Effective hole mass and lattice parameter c of crystals of space group Pc that contain nitrogen

Listed below are 6 crystals of space group Pc that contain nitrogen together with their effective hole mass and lattice parameter c. All values were obtained from PBE calculations performed in VASP.

```
crystal	hole mass (mₑ)	c (Å)
Cd2SiGeN4	1.2	5.55
TaNbN2	0.2	5.55
Cd2SiSnN4	0.4	5.72
Ga3AlN4	0.5	6.10
Ga3InN4	0.3	6.30
MgZnSi2N4	1.1	8.15
```

In this table, the lattice parameter c and the effective hole mass show no clear relation.